### Computed change in volume per atom and maximum gap near the Fermi level for tellurium-doped crystals

The table lists the change in volume per atom and maximum gap near the Fermi level of 11 tellurium-doped crystals, calculated with PBE in VASP.

```
crystal   crystal structure                      defect  change in volume (%)  max. gap near the Fermi level (eV)
Mg2SeS                P-4m2  Te-doped, cell of 32 atoms                   1.6                                2.42
Cs2ZnBr4               Pnma  Te-doped, cell of 28 atoms                   1.2                                1.99
LaCuSO               P4/nmm  Te-doped, cell of 32 atoms                   2.8                                1.62
NaAgCl2                P2/m  Te-doped, cell of 24 atoms                   5.1                                1.53
Al5SbAs4                I-4  Te-doped, cell of 40 atoms                  -0.1                                1.35
CuI                wurtzite  Te-doped, cell of 36 atoms                  -0.2                                1.13
Al2GaBP4                 Pm  Te-doped, cell of 32 atoms                   2.2                                0.88
AlIn5P6               P-4m2  Te-doped, cell of 24 atoms                   4.1                                0.51
GaB4P5                   Cm  Te-doped, cell of 30 atoms                   3.1                                0.37
Al3Sb2As               P3m1  Te-doped, cell of 36 atoms                   0.6                                0.26
Sn2SeS3                Imm2  Te-doped, cell of 24 atoms                   1.8                                0.26
```

The 3 crystals that contain phosphorus have a mean maximum gap near the Fermi level of 0.59 eV, compared with 1.32 eV for the rest. Comparing change in volume per atom with maximum gap near the Fermi level across the table reveals no clear trend.